# Calculated band gap, surface energy and maximum atomic spin moment of films with (11-20) faces

This table contains 7 films with (11-20) faces. For each, the band gap, surface energy and maximum atomic spin moment were calculated with PBE in VASP.

```
crystal	crystal structure	film	band gap (eV)	surface energy (J/m²)	max. spin moment of an atom (μB)
MnZnSO(11-20)	P3m1	3.6 Å	0.5	0.3	4.315
CrAuS2(11-20)	R-3m	7.1 Å	0.3	0.6	2.958
TiMnSb2(11-20)	P-3m1	8.0 Å	0.0	1.0	3.698
CoAg(11-20)	R-3m	6.8 Å	0.0	1.0	1.871
CrTe(11-20)	NiAs type	8.2 Å	0.0	0.5	3.719
NiPt(11-20)	R-3m	9.5 Å	0.0	2.0	0.892
CrAgS2(11-20)	R3m	3.5 Å	0.0	0.4	2.871
```

In the table, the surface energy of NiPt(11-20) (2.0 J/m²) is the highest, and that of MnZnSO(11-20) (0.3 J/m²) the lowest. As a tendency, the crystals with the higher surface energies have the smaller maximum atomic spin moments. TiMnSb2(11-20) and CrAgS2(11-20) depart from this tendency. The surface energy of TiMnSb2(11-20) is higher (1.0 J/m² against 0.4 J/m²), but its maximum atomic spin moment is larger (3.698 μB against 2.871 μB).